The table below covers 15 crystals of four elements and gives the maximum zone-centre phonon frequency without LO shift, minimum optical phonon frequency and mean nearest-neighbour distance of each. MACE-MPA-0 calculations in MACE 0.3.16 supply every value.

\begin{tabular}{lrrrr}
\hline
crystal & structure & max. phonon at Γ, no LO shift (cm⁻¹) & min. optical phonon at Γ (cm⁻¹) & mean nearest-neighbour distance (Å) \\
\hline
Zn4Te2SeS & P2/m & 183.8 & -85.4 & 2.689 \\
BaNi2SiPb & I4mm & 327.1 & -34.2 & 2.584 \\
HfTi2VSi4 & Pmm2 & 387.0 & 20.7 & 2.565 \\
NaMgAlS3 & C2/c & 522.2 & -133.6 & 2.348 \\
Zn3Be2Se4S & R3m & 535.9 & 43.1 & 2.319 \\
LaNbSn2O6 & P4/mmm & 774.4 & -368.2 & 2.250 \\
TaWSiC & R3m & 444.4 & 89.6 & 2.249 \\
ScNbIr6B & F-43m & 651.4 & 83.9 & 2.247 \\
ZrTiCN & P4/mmm & 509.4 & 185.3 & 2.240 \\
K2TaNbO6 & Fm-3m & 863.2 & -137.9 & 2.185 \\
YSc2AlO6 & P4/mmm & 603.6 & -282.9 & 2.178 \\
Hf2Ti2WN5 & Imm2 & 527.9 & -56.0 & 2.166 \\
TaMn2AlO6 & Fm-3m & 882.4 & -282.2 & 2.057 \\
HfNbSn2O8 & P-4m2 & 662.1 & -55.9 & 2.042 \\
Al2SnPbO6 & I-42m & 682.6 & -239.9 & 2.019 \\
\hline
\end{tabular}

At 2.689 Å, the mean nearest-neighbour distance of Zn4Te2SeS is the largest in the table. Al2SnPbO6 sits at the other end with 2.019 Å. As a rule, though not without exceptions, the mean nearest-neighbour distance is smaller where the maximum zone-centre phonon frequency without LO shift is higher. The tendency does not hold for LaNbSn2O6 and Hf2Ti2WN5. Although LaNbSn2O6 has a higher maximum zone-centre phonon frequency without LO shift (774.4 cm⁻¹, against 527.9 cm⁻¹ for Hf2Ti2WN5), its mean nearest-neighbour distance of 2.250 Å is larger than the 2.166 Å of Hf2Ti2WN5. In the table of phonon frequencies, the minus sign denotes an imaginary frequency. A structure with an imaginary frequency is not stable as it stands.